The table lists birefringence, refractive index and elastic constant C11 for 13 crystals of space group P-3m1, calculated with PBEsol in Quantum ESPRESSO.

```
crystal   birefringence, extraordinary less ordinary index  long-wavelength refractive index  C11 (GPa)
Hf2CN4                                               0.384                             2.534      234.6
CaBe2N2                                              0.141                             2.393      326.4
ZnCd2F6                                              0.007                             1.703      133.4
SrCa2Te3                                             0.004                             2.593       69.0
SrCa2Se3                                             0.004                             2.390       90.2
SrCa2S3                                              0.004                             2.258      107.0
Sr2CaTe3                                             0.003                             2.549       65.9
Al2GaN3                                              0.003                             2.439      566.5
MgCd2F6                                             -0.001                             1.635      136.1
Ba3SeS2                                             -0.003                             2.278       75.7
Ca3SeS2                                             -0.006                             2.333      108.1
KTlBr2                                              -0.021                             1.903       22.7
Sc2InN3                                             -0.061                             3.085      401.5
```

The birefringence and the elastic constant C11 vary largely independently of one another across the table. The elastic constant C11 falls steadily along SrCa2S3 107.0 GPa, SrCa2Se3 90.2 GPa, SrCa2Te3 69.0 GPa, a series in which one element moves down its group of the periodic table.